# The density, volume per atom and net spin moment per atom of crystals that contain iron, calculated

For 8 crystals that contain iron, the table shows density, volume per atom and net spin moment per atom. These are results of SCAN calculations run in GPAW.

```
crystal    structure  density (g/cm³)  volume per atom (Å³)  net moment per atom (μB)
FePd       CsCl type             9.67                13.930                      1.77
FePt       CsCl type            15.00                13.892                      1.80
Fe6SiSn2       P-62m             8.04                13.780                      1.48
FeRh       CsCl type             9.86                13.365                      2.20
Fe6SiGeSn        P-6             7.94                12.878                      1.46
Fe6SiGe2       P-62m             7.81                12.011                      1.45
FeCo       CsCl type             8.34                11.420                      2.42
FeNi       CsCl type             8.34                11.398                      1.93
```

The tendency is for the density to be higher in crystals whose net spin moment per atom is larger. FeCo goes against this. Its net spin moment per atom is larger than that of FePt (2.42 μB against 1.80 μB), yet its density is lower (8.34 g/cm³ against 15.00 g/cm³).

The 3 crystals that contain silicon have a mean net spin moment per atom of 1.46 μB. The others average 2.02 μB. In the series FeNi 1.93 μB, FePd 1.77 μB, FePt 1.80 μB, one element moves down a group, but the net spin moment per atom does not change in one direction throughout. At the top of the range in net spin moment per atom stands FeCo, with 2.42 μB. At the bottom stands Fe6SiGe2, with 1.45 μB.